## Table of band gaps: crystals that contain oxygen

Calculated with LDA in SIESTA 5.4.2: band gaps of 17 crystals that contain oxygen. All crystals were relaxed with PBE first. Mean atomic mass is a property of the formula, not a result of these runs.

```
crystal,structure,mean atomic mass (u),band gap (eV)
ScNbPb2O6,Amm2,64.8,2.77
ZrHf3O8,Cmmm,62.9,3.50
BaSrZr2O6,P4/mmm,50.3,3.03
Sr3ZrSn2O9,P-3m1,49.0,2.52
K2TaSbO6,P4/mmm,47.7,0.00
CsMo2O6,Fd-3m,46.8,0.00
ZrSO,P2_13,46.4,2.27
TiNb2WO8,Pm,45.5,0.00
BaSc2SnO6,R3,44.2,2.74
NbNO,P2_1/c,41.0,1.52
Y2ScNbO7,Cm,38.9,4.07
Y2MnNiO6,P-6m2,38.7,0.00
LiTaNbHO6,R3,37.8,3.51
In2Si2O7,Fd-3m,36.2,1.61
MgZnO2,R-3m,30.4,2.43
K3CO3F,R-3c,24.5,3.55
MgSiO3,R32,20.1,4.74
```

Nearly equal band gap (2.77 eV for ScNbPb2O6, 2.74 eV for BaSc2SnO6) comes here with clearly different mean atomic mass, 64.8 u against 44.2 u. Across these crystals, mean atomic mass does not follow band gap in any clear way.

Band gaps from LDA are usually smaller than measured ones.